Table of defect formation energy and outward shift of the neighbours for titanium vacancies

What follows is a table of defect formation energy and outward shift of the neighbours for 8 titanium vacancies, computed with UPET at the PET-OMat-S level.

| crystal | crystal structure | defect | defect formation energy (eV) | mean outward shift of neighbours (Å) |
|---|---|---|---|---|
| Ti4As3 | I-43d | Ti vacancy, cell of 27 atoms | −0.34 | −0.026 |
| Ti6AgAu | Fm-3m | Ti vacancy, cell of 31 atoms | 1.80 | −0.054 |
| HfTiN2 | Pmmn | Ti vacancy, cell of 31 atoms | 2.67 | 0.058 |
| Ti | P6/mmm | Ti vacancy (14-fold site), cell of 35 atoms | 2.79 | 0.031 |
| Ti2AlNi2P | R3m | Ti vacancy (4-fold site), cell of 23 atoms | 2.98 | −0.056 |
| HfTiN | Cmmm | Ti vacancy, cell of 23 atoms | 3.49 | 0.065 |
| SrTiO3 | cubic perovskite | Ti vacancy, cell of 39 atoms | 14.36 | 0.082 |
| HfTi3O8 | P-4m2 | Ti vacancy (site 2 of 2), cell of 47 atoms | 14.65 | 0.199 |

Across the table, crystals with a higher defect formation energy tend to have a larger outward shift of the neighbours as well, although the trend is not strict. One departure from this trend is the Ti vacancy in Ti2AlNi2P: its defect formation energy of 2.98 eV is higher than that of the Ti vacancy in Ti4As3 (−0.34 eV), yet its outward shift of the neighbours, −0.056 Å, is smaller than the −0.026 Å of the Ti vacancy in Ti4As3.

All defects are neutral, and their energies refer to atoms exchanged with the pure elements.